## Table of formation energy and maximum atomic spin moment for crystals of three elements

The table below holds the formation energy and maximum atomic spin moment for 9 crystals of three elements. All values are computed with PBEsol in the unnamed plane-wave code.

| crystal | structure | formation energy (eV/atom) | max. spin moment of an atom (μB) |
|---|---|---|---|
| DyLuZn17 | R3m | −0.229 | 4.69 |
| Ca2Mn2O5 | Pbam | −2.315 | 3.00 |
| Cr2CdTe4 | spinel | −0.186 | 2.94 |
| Sr5Cr5Si6 | Cm | 0.031 | 2.48 |
| KPrH2 | P-3m1 | −0.172 | 2.08 |
| CoNiPt2 | Cmmm | −0.081 | 1.91 |
| CoNiPt | P3m1 | 0.016 | 1.86 |
| MnCo2Ni | P3m1 | 0.022 | 1.56 |
| Ni4PdPt2 | R3m | 0.056 | 0.83 |

The formation energy and the maximum atomic spin moment tend to run against each other: where the formation energy is higher, the maximum atomic spin moment is mostly smaller. This does not hold for Sr5Cr5Si6 and CoNiPt2: Sr5Cr5Si6 has the higher formation energy of the two, 0.031 eV/atom against −0.081 eV/atom, and still the larger maximum atomic spin moment, 2.48 μB against 1.91 μB. I find the largest maximum atomic spin moment for DyLuZn17 (4.69 μB) and the smallest maximum atomic spin moment for Ni4PdPt2 (0.83 μB).